For 7 hafnium vacancies we calculated the maximum shift of a host atom, defect formation energy and outward shift of the neighbours with PBEsol, running VASP, and the results are summarised below.

| crystal | crystal structure | defect | max. shift of a host atom (Å) | defect formation energy (eV) | mean outward shift of neighbours (Å) |
|---|---|---|---|---|---|
| HfC | rock salt | Hf vacancy, cell of 31 atoms | 0.1 | 7.5 | 0.09 |
| ZrHf2TiSi8 | C222 | Hf vacancy, cell of 23 atoms | 0.2 | 4.2 | -0.07 |
| BaSr2Hf3O9 | P4/mmm | Hf vacancy (site 1 of 2), cell of 29 atoms | 0.2 | 17.2 | 0.06 |
| ZrHfO4 | C2/m | Hf vacancy, cell of 35 atoms | 0.4 | 18.3 | 0.23 |
| Hf3NbO8 | Pmm2 | Hf vacancy (site 1 of 2), cell of 23 atoms | 0.5 | 10.0 | 0.16 |
| HfTi3O8 | P-4m2 | Hf vacancy, cell of 47 atoms | 0.5 | 17.0 | 0.18 |
| Mg2Hf3O8 | P6_3mc | Hf vacancy, cell of 25 atoms | 0.9 | 14.2 | 0.28 |

Crystals with a larger outward shift of the neighbours tend to have a larger maximum shift of a host atom as well. One exception is the Hf vacancy in HfC, whose outward shift of the neighbours of 0.09 Å is larger than the -0.07 Å of the Hf vacancy in ZrHf2TiSi8, whilst its maximum shift of a host atom, 0.1 Å, is smaller than 0.2 Å. The largest outward shift of the neighbours belongs to the Hf vacancy in Mg2Hf3O8 (0.28 Å), the smallest outward shift of the neighbours to the Hf vacancy in ZrHf2TiSi8 (-0.07 Å). Each defect is neutral, and its energy assumes atoms are exchanged with the pure elements.